**A table of density of states near the Fermi level, volume per atom, formation energy and density for crystals of four elements**

We calculated the density of states near the Fermi level, volume per atom, formation energy and density of 8 crystals of four elements with revPBE, using SIESTA 5.4.2, and list them in the table.

| crystal | structure | DOS within 0.2 eV of the Fermi level (states/eV per atom) | volume per atom (Å³) | formation energy (eV/atom) | density (g/cm³) |
|---|---|---|---|---|---|
| Co3NiSi3Ge | Pm | 0.547 | 12.426 | −0.373 | 6.554 |
| CoNi2PtSi4 | Pm | 0.317 | 13.109 | −0.518 | 7.660 |
| TiAlCoIr | Pmmm | 0.582 | 13.805 | −0.701 | 9.804 |
| Ba2TiNbO6 | P4/mmm | 0.218 | 13.820 | −2.967 | 6.145 |
| CoPdPt2Si4 | Pm | 0.287 | 14.581 | −0.578 | 9.507 |
| LuNiPtSi2 | I4mm | 0.433 | 16.278 | −0.753 | 9.893 |
| AuBiTeSe | R3m | 0.275 | 27.636 | −0.053 | 9.201 |
| KInTeS | Pmm2 | 0.070 | 39.191 | −0.781 | 3.322 |

Among these crystals, Co3NiSi3Ge has the smallest volume per atom, 12.426 Å³, and KInTeS the largest, 39.191 Å³. The density of states near the Fermi level and the volume per atom largely run against each other: a higher density of states near the Fermi level usually comes with a smaller volume per atom. LuNiPtSi2 and Ba2TiNbO6 provide a counterexample. The density of states near the Fermi level of LuNiPtSi2 is higher (0.433 states/eV per atom against 0.218 states/eV per atom), but the volume per atom of LuNiPtSi2 is larger (16.278 Å³ against 13.820 Å³). A mean volume per atom of 13.480 Å³ belongs to the 4 crystals that contain cobalt, and one of 24.231 Å³ to all the others.

These results say nothing about whether every crystal listed can be synthesised, and some are known only as computed structures.